### Results for crystals that contain tin: formation energy and density

The formation energy and density of 10 crystals that contain tin were computed with AM05. SIESTA was used for all runs, and the table shows the results.

\begin{tabular}{lrrr}
\hline
crystal & structure & formation energy (eV/atom) & density (g/cm³) \\
\hline
GeSnPb12 & R3m & 0.28 & 7.82 \\
SnAs2Te2S2 & I-4m2 & 0.08 & 5.61 \\
Si14GeSn & P-42m & 0.04 & 2.86 \\
SnP & rock salt & -0.04 & 5.81 \\
SnSb2Te2S2 & I-4m2 & -0.07 & 5.81 \\
SnBi2Te2S2 & I-4m2 & -0.15 & 6.93 \\
CaSnPb2 & P4/mmm & -0.39 & 8.33 \\
BaSrSn2Se6 & Imm2 & -0.99 & 5.28 \\
KSnI2Br & P4/mmm & -1.13 & 3.69 \\
SnPbO3 & I4/mcm & -1.42 & 8.99 \\
\hline
\end{tabular}

Of all crystals in the table, SnPbO3 has the highest density and Si14GeSn the lowest. The density does not follow the formation energy in any clear way here.

The mean density is 8.38 g/cm³ for the 3 crystals that contain lead, and 5.14 g/cm³ for the others. Down the group, the density rises without a break: SnAs2Te2S2 5.61 g/cm³, SnSb2Te2S2 5.81 g/cm³, SnBi2Te2S2 6.93 g/cm³.